GPAW was used with PBEsol to calculate reflectance at 589 nm and extinction coefficient at 589 nm. The calculations cover 10 crystals that contain germanium. The table below gives the results. Unlike the other values, the mean atomic mass requires no calculation. The formula determines it.

| crystal | structure | reflectance at 589 nm (%) | mean atomic mass (u) | extinction coefficient at 589 nm |
|---|---|---|---|---|
| Ge4Te2SeS | Cm | 69.4 | 82.1 | 5.14 |
| HgGeSe | P2_1/m | 67.4 | 117.4 | 4.91 |
| Mo3SiGe5 | C2 | 54.2 | 75.5 | 2.79 |
| NiIrGe2 | P2_1/c | 50.3 | 99.0 | 2.77 |
| IrGe | Pnma | 43.3 | 132.4 | 2.15 |
| Ge2PN3 | P2_1 | 36.9 | 36.4 | 0.89 |
| MgBeGe2P4 | I-4 | 36.8 | 37.8 | 0.48 |
| Cu2GeS3 | Imm2 | 28.1 | 49.3 | 0.94 |
| Sr2SiGeO6 | P4/mmm | 14.1 | 37.2 | 0.12 |
| GeSnO4 | I-4 | 9.2 | 42.6 | 0.00 |

Crystals with a higher reflectance at 589 nm mostly have a higher extinction coefficient at 589 nm as well. Compare Ge2PN3 with Cu2GeS3. The reflectance at 589 nm is 36.9 % for Ge2PN3 and 28.1 % for Cu2GeS3, so it is higher for Ge2PN3. The extinction coefficient at 589 nm is 0.89 for Ge2PN3 and 0.94 for Cu2GeS3, which is lower for Ge2PN3. Of all crystals in the table, Ge4Te2SeS has the highest extinction coefficient at 589 nm, with 5.14. GeSnO4 has the lowest, with 0.00.